For 11 point defects in crystals that contain silicon, outward shift of the neighbours, maximum shift of a host atom, gap between filled and empty levels and defect formation energy were calculated with PBE using GPAW. The results are given below.

| crystal | crystal structure | defect | mean outward shift of neighbours (Å) | max. shift of a host atom (Å) | gap between filled and empty levels (eV) | defect formation energy (eV) |
|---|---|---|---|---|---|---|
| Si5GeN8 | Pm | Si vacancy (site 4 of 5), cell of 27 atoms | 0.1 | 0.1 | 0.00 | 11.1 |
| SiC | wurtzite | Si-on-C antisite, +1.5% biaxial strain in the (0001) plane, cell of 36 atoms | 0.3 | 0.3 | 1.82 | 4.2 |
| Si11Ge | P3m1 | Si vacancy (site 10 of 11), cell of 35 atoms | -0.1 | 0.3 | 0.00 | 3.5 |
| Si4Ge | R3m | Ge vacancy (site 2 of 2), cell of 29 atoms | -0.3 | 0.5 | 0.00 | 3.3 |
| ZrSi5C6 | R3 | Si-on-C antisite (site 2 of 4), cell of 24 atoms | 0.3 | 0.3 | 0.87 | 3.1 |
| Si3Ge2 | R3m | Si vacancy (site 6 of 6), cell of 39 atoms | -0.1 | 0.3 | 0.00 | 2.3 |
| Si3Ge3N8 | R-3m | Ge-on-Si antisite (4-fold site), cell of 28 atoms | 0.1 | 0.1 | 1.85 | 1.9 |
| Si4SnC5 | P3m1 | C vacancy (site 3 of 5), cell of 29 atoms | -0.1 | 0.2 | 0.00 | 0.2 |
| Si3Ge5 | P3m1 | Ge-on-Si antisite (site 1 of 3), cell of 32 atoms | 0.0 | 0.0 | 0.23 | 0.1 |
| Si3Ge | R3m | Si-on-Ge antisite, cell of 28 atoms | 0.0 | 0.0 | 0.64 | 0.0 |
| SiGe | Cm | Si-on-Ge antisite (site 3 of 5), cell of 30 atoms | 0.0 | 0.0 | 0.68 | -0.1 |

The data show a tendency for a larger outward shift of the neighbours to go with a larger gap between filled and empty levels. Compare the Si vacancy in Si5GeN8 (outward shift of the neighbours 0.1 Å, gap between filled and empty levels 0.00 eV) with the Ge-on-Si antisite in Si3Ge5 (outward shift of the neighbours 0.0 Å, gap between filled and empty levels 0.23 eV). Here the crystal with the larger outward shift of the neighbours has the smaller gap between filled and empty levels. The energies listed are those of neutral defects, where atoms are exchanged with the pure elements.